This table gives the surface energy and electron affinity for 8 films with (100) faces. The values come from calculations with PBE, done in VASP.

| crystal | crystal structure | film | surface energy (J/m²) | electron affinity (eV) |
|---|---|---|---|---|
| Mg2SnO4(100) | Pbam | 13.0 Å | 1.5 | 4.83 |
| Mn2HgS3(100) | Imm2 | 8.1 Å | 0.4 | 4.57 |
| MgCu2O3(100) | Pmmn | 8.1 Å | 0.7 | 4.47 |
| SiO2(100) | P4_2/mnm | 4.2 Å | 0.9 | 4.28 |
| Zn4HgTeSe4(100) | Imm2 | 4.2 Å | 0.2 | 3.80 |
| ZrTiO4(100) | C2/m | 10.4 Å | 0.8 | 3.67 |
| NaTaO3(100) | Cmcm | 7.2 Å | 0.2 | 3.48 |
| CsClO3(100) | Pmn2_1 | 16.4 Å | 0.1 | 1.07 |

In most cases, a higher surface energy goes with a larger electron affinity. SiO2(100) does not fit the pattern when set beside Mn2HgS3(100). Its surface energy is higher (0.9 J/m² against 0.4 J/m²). Its electron affinity is smaller (4.28 eV against 4.57 eV). Of all crystals in the table, Mg2SnO4(100) has the highest surface energy, at 1.5 J/m². The lowest surface energy belongs to CsClO3(100), at 0.1 J/m².